Below are 10 crystals of space group P4_2/nmc with their net spin moment per atom, formation energy and volume per atom. The values come from calculations with PBE+U, run in VASP 6.6.1. The mean atomic mass is not a calculated result. It follows from the formula.

```
crystal     net moment per atom (μB)  formation energy (eV/atom)  volume per atom (Å³)  mean atomic mass (u)
Tl6CoO4                         0.27                      -0.747                 27.21                 122.7
Ni2OF2                          0.00                      -1.644                 17.45                  34.3
MnAg6O4                         0.00                      -0.555                 15.72                  69.7
EuIr4C4                         0.77                       0.728                 15.14                 107.7
EuPd4C4                         0.70                       0.488                 12.92                  69.5
Na4Li2MnO4                      0.46                      -1.713                 12.69                  20.4
Li4CoAg2O4                      0.27                      -1.389                 12.28                  33.3
Li2FeCu4O4                      0.36                      -1.064                 10.87                  35.3
GdNi4B4                         0.80                      -0.407                 10.06                  48.4
EuCo4C4                         0.00                       0.325                  9.44                  48.4
```

Most pairs of crystals follow one pattern. The one with the higher mean atomic mass also has the higher formation energy. Not every pair fits. For Tl6CoO4 the mean atomic mass is 122.7 u, for EuPd4C4 it is 69.5 u, so Tl6CoO4 has the higher mean atomic mass. Its formation energy, -0.747 eV/atom, is still lower than that of EuPd4C4, 0.488 eV/atom.

Compare MnAg6O4 and EuPd4C4. Their mean atomic mass is almost equal (69.7 u and 69.5 u), but their formation energy is not (-0.555 eV/atom and 0.488 eV/atom). Averaged over the 3 crystals that contain carbon, the formation energy is 0.514 eV/atom. For the others it is -1.074 eV/atom.